Table of mean nearest-neighbour distance and lattice parameter c for crystals of space group P-31m

Calculations with LAK in VASP 6.6.1 give the mean nearest-neighbour distance and lattice parameter c of the 11 crystals of space group P-31m shown in the table. The mean atomic mass column is derived from the formula of each crystal, not calculated.

| crystal | mean atomic mass (u) | mean nearest-neighbour distance (Å) | c (Å) |
|---|---|---|---|
| BaSb2O6 | 52.98 | 2.0816 | 5.805 |
| PbAs2O6 | 50.34 | 1.9301 | 5.572 |
| PbSb2O6 | 60.75 | 2.0676 | 5.448 |
| SrSb2O6 | 47.46 | 2.0615 | 5.385 |
| SrBi2O6 | 66.84 | 2.1811 | 5.344 |
| Nb2N | 66.61 | 2.1826 | 5.033 |
| CaSb2O6 | 42.18 | 2.0428 | 5.015 |
| Nb2C | 65.94 | 2.2066 | 4.991 |
| Ta2N | 125.30 | 2.1679 | 4.978 |
| Mo2N | 68.64 | 2.0893 | 4.855 |
| Mo2C | 67.97 | 2.1240 | 4.795 |

Crystals with a larger lattice parameter c tend to have a lower mean atomic mass. An exception: PbSb2O6 has a larger lattice parameter c than CaSb2O6 (5.448 Å and 5.015 Å), but the mean atomic mass of PbSb2O6, 60.75 u, is higher than that of CaSb2O6, 42.18 u. In the series CaSb2O6 5.015 Å, SrSb2O6 5.385 Å, BaSb2O6 5.805 Å, one element moves down a group of the periodic table, and the lattice parameter c rises at each step. The 6 crystals that contain oxygen have a mean lattice parameter c of 5.428 Å. The others have a mean of 4.930 Å.